# Status of the mean nearest-neighbour distance and formation energy calculations for crystals that contain tantalum

In this round I calculated mean nearest-neighbour distance and formation energy for 12 crystals that contain tantalum using VASP 6.6.1 with PBE, and I list the values here. Unlike the other columns, the mean atomic mass needs no calculation beyond the formula.

```
crystal	structure	mean atomic mass (u)	mean nearest-neighbour distance (Å)	formation energy (eV/atom)
Ba2TaBiO6	Fm-3m	76.06	2.2526	-2.53
Ta2Nb2CN3	P-6m2	75.22	2.2105	-0.84
Sc3Ta3Cd2	P-4m2	112.82	2.9903	0.13
TaNb2C3	Cm	67.13	2.2677	-0.21
Hf3Ti2Ta3	Pmma	146.76	2.8315	0.13
Ta2NbVO10	Pm	47.55	1.8258	-2.62
TaRe2Mo	P2/m	162.33	2.7172	-0.06
HfTaNb2N4	P4mm	75.16	2.2115	-1.17
ZrTa3Si8	Amm2	71.56	2.5373	-0.36
Ta2AlCu	P4/mmm	113.11	2.7856	-0.06
Ta3CN2	Ama2	97.15	2.1000	-0.90
ScTaAl2O7	Cmmm	35.62	1.9359	-2.72
```

I see a general tendency for a larger mean nearest-neighbour distance to go with a higher formation energy. The trend does not hold for Ba2TaBiO6 and Ta2Nb2CN3. Although the mean nearest-neighbour distance of Ba2TaBiO6 is larger (2.2526 Å compared with 2.2105 Å), its formation energy of -2.53 eV/atom is lower than the -0.84 eV/atom of Ta2Nb2CN3. The mean nearest-neighbour distance of Ba2TaBiO6, 2.2526 Å, is close to that of Ta2Nb2CN3, 2.2105 Å. The formation energy is not, since I get -2.53 eV/atom and -0.84 eV/atom. I split the table: the mean formation energy is -2.62 eV/atom for the 3 crystals that contain oxygen and -0.37 eV/atom for the remaining ones.